Maximum atomic spin moment and mean nearest-neighbour distance of crystals that contain nickel

Calculated values of maximum atomic spin moment and mean nearest-neighbour distance are given for 9 crystals that contain nickel. The calculations used r2SCAN in VASP. The mean atomic mass column follows directly from each formula and was not calculated.

```
crystal	structure	max. spin moment of an atom (μB)	mean atomic mass (u)	mean nearest-neighbour distance (Å)
NiCO3	R-3c	1.70	23.74	1.44
Sr2NiTeO6	I4/m	1.70	45.75	2.07
FeCo3Ni	R3m	2.83	58.27	2.48
CoNi3	P6_3/mmc	2.03	58.75	2.46
CoNi2	CdI2 type	1.91	58.77	2.45
Co2Ni2Pd	R-3m	2.01	68.33	2.48
Co4NiCu2Ir	P2/m	1.99	76.72	2.49
Fe3Ni3Pt2	P-4m2	3.19	91.72	2.58
Co2NiPt	Pmmm	2.03	92.91	2.45
```

FeCo3Ni (2.48 Å) and CoNi3 (2.46 Å) differ little in mean nearest-neighbour distance. Their maximum atomic spin moment, however, is 2.83 μB and 2.03 μB respectively. As a tendency, a larger mean nearest-neighbour distance goes with a larger maximum atomic spin moment. Co4NiCu2Ir and CoNi3 run against this: Co4NiCu2Ir has the larger mean nearest-neighbour distance (2.49 Å against 2.46 Å), yet its maximum atomic spin moment is smaller, 1.99 μB against 2.03 μB.